### Table of bulk modulus, transverse speed of sound, longitudinal speed of sound and shear modulus for crystals of three elements

Listed below are 12 crystals of three elements. Their bulk modulus, transverse speed of sound, longitudinal speed of sound and shear modulus were calculated in VASP 6.6.1 with PBEsol.

\begin{tabular}{lrrrrr}
\hline
crystal & structure & bulk modulus (GPa) & transverse speed of sound (km/s) & longitudinal speed of sound (km/s) & shear modulus (GPa) \\
\hline
MnInBr3 & R3m & 27.9 & 1.614 & 3.065 & 12.2 \\
Zn5Te2Se3 & Imm2 & 58.3 & 2.194 & 4.114 & 26.7 \\
NbCu3Te4 & I-42m & 61.1 & 1.180 & 3.401 & 8.8 \\
Sc4Ag3Rh & Im-3m & 105.6 & 2.383 & 4.803 & 38.7 \\
B4Sb3As & P-43m & 112.7 & 3.942 & 6.291 & 92.8 \\
Hf3PbB & Pm-3m & 129.2 & 2.349 & 4.146 & 72.5 \\
ZrTiSi & P-62m & 146.2 & 4.044 & 6.996 & 88.2 \\
La2ZnO4 & I4/mmm & 153.2 & 2.936 & 5.747 & 61.4 \\
YScN2 & P4/mmm & 186.4 & 5.193 & 8.460 & 141.3 \\
LiNiO2 & P4/mmm & 193.2 & 4.362 & 7.878 & 100.2 \\
GaAl3N4 & Pm & 199.2 & 5.382 & 9.394 & 116.2 \\
Ga4CoIr3 & Im-3m & 228.4 & 1.990 & 4.619 & 56.3 \\
\hline
\end{tabular}

Of all entries, GaAl3N4 has the highest transverse speed of sound and NbCu3Te4 the lowest transverse speed of sound, with 5.382 km/s and 1.180 km/s. Crystals with a higher longitudinal speed of sound mostly have a higher transverse speed of sound. For NbCu3Te4 the longitudinal speed of sound is higher than for MnInBr3 (3.401 km/s, 3.065 km/s), but the transverse speed of sound is lower (1.180 km/s, 1.614 km/s).